### Films that contain strontium: surface energy and mean nearest-neighbour distance

Below are the surface energy and mean nearest-neighbour distance of 20 films that contain strontium. All values come from SevenNet-l3i5 calculations run in SevenNet 0.13.0.

| crystal | crystal structure | film | surface energy (J/m²) | mean nearest-neighbour distance (Å) |
|---|---|---|---|---|
| Sr2ZrHfO6(100) | I4/m | 11.6 Å | 1.1 | 2.136 |
| BaSrCuO3(010) | Imm2 | 6.0 Å | 0.8 | 2.162 |
| Sr3As4(010) | Fdd2 | 8.9 Å | 0.4 | 2.781 |
| Sr2Si(010) | Pnma | 10.2 Å | 0.4 | 3.116 |
| SrAl2GaAs(11-20) | P3m1 | 4.2 Å | 0.5 | 2.643 |
| SrZnAlSi2(11-20) | P3m1 | 8.3 Å | 0.8 | 2.609 |
| SrCa3O4(11-20) | R-3m | 8.6 Å | 1.4 | 2.341 |
| Sr2TiSnO6(100) | P4/mbm | 11.3 Å | 0.9 | 2.051 |
| Sr2ScVO6(100) | I4/m | 8.3 Å | 0.8 | 1.996 |
| BaSrTiO4(100) | I4mm | 7.9 Å | 0.8 | 2.116 |
| SrAu2(11-20) | P6/mmm | 4.8 Å | 0.6 | 2.997 |
| BaSrO2(110) | P4/mmm | 8.2 Å | 0.4 | 2.610 |
| BaSrNF(11-20) | R3m | 3.8 Å | 0.4 | 2.429 |
| SrAl2Si2(10-11) | P-3m1 | 6.5 Å | 0.6 | 2.613 |
| SrAlGe(11-20) | P-6m2 | 10.7 Å | 0.6 | 2.780 |
| SrCu2O3(100) | Pmmn | 3.9 Å | 0.8 | 1.990 |
| SrSc2HfGe2(100) | I4mm | 6.3 Å | 0.8 | 2.844 |
| SrCaPBr(110) | P4/mmm | 9.2 Å | 0.3 | 2.939 |
| SrNi2Ge2(100) | I4/mmm | 8.3 Å | 0.7 | 2.480 |
| Sr2ZrTiO6(100) | I4/m | 11.2 Å | 0.9 | 2.065 |

The surface energy and the mean nearest-neighbour distance mostly move in opposite directions here. A crystal with a higher surface energy usually has a smaller mean nearest-neighbour distance. One exception is SrSc2HfGe2(100) compared with BaSrNF(11-20): SrSc2HfGe2(100) has the higher surface energy of the two (0.8 J/m² against 0.4 J/m²), yet its mean nearest-neighbour distance is larger (2.844 Å against 2.429 Å). The mean nearest-neighbour distance is largest for Sr2Si(010) (3.116 Å) and smallest for SrCu2O3(100) (1.990 Å).